Computed volume per atom, formation energy and density for crystals of space group Pm-3m that contain carbon

We calculated the volume per atom, formation energy and density of 12 crystals of space group Pm-3m that contain carbon with PET-OMat-S, using UPET 0.3.1, and list them in the following table. Unlike the calculated columns, the mean atomic mass comes from the formula.

```
crystal,volume per atom (Å³),formation energy (eV/atom),density (g/cm³),mean atomic mass (u)
La3AlC,28.1,-0.23,5.39,91.1
Gd3AlC,24.0,-0.38,7.05,102.1
Ir4C,13.5,0.65,19.21,156.2
Zr3NbC4,12.6,-0.83,6.84,51.8
Zr3TaC4,12.5,-0.86,8.34,62.8
Zr3VC4,12.1,-0.67,6.38,46.6
Fe3HgC,11.8,0.19,10.66,76.0
CdNi3C,11.5,0.00,8.71,60.1
Co3SnC,11.3,-0.01,9.02,61.5
IrCo3C,10.8,0.27,11.73,76.2
AlCo3C,10.3,-0.25,6.97,43.2
NbV3C4,9.7,-0.42,6.28,36.7
```

- NbV3C4 sits at the bottom of the volume per atom range with 9.7 Å³, and La3AlC at the top with 28.1 Å³.
- A higher mean atomic mass mostly goes with a larger volume per atom, though not in every case.
- IrCo3C runs against this trend: its mean atomic mass is higher than that of Zr3NbC4 (76.2 u against 51.8 u), yet its volume per atom is smaller (10.8 Å³ against 12.6 Å³).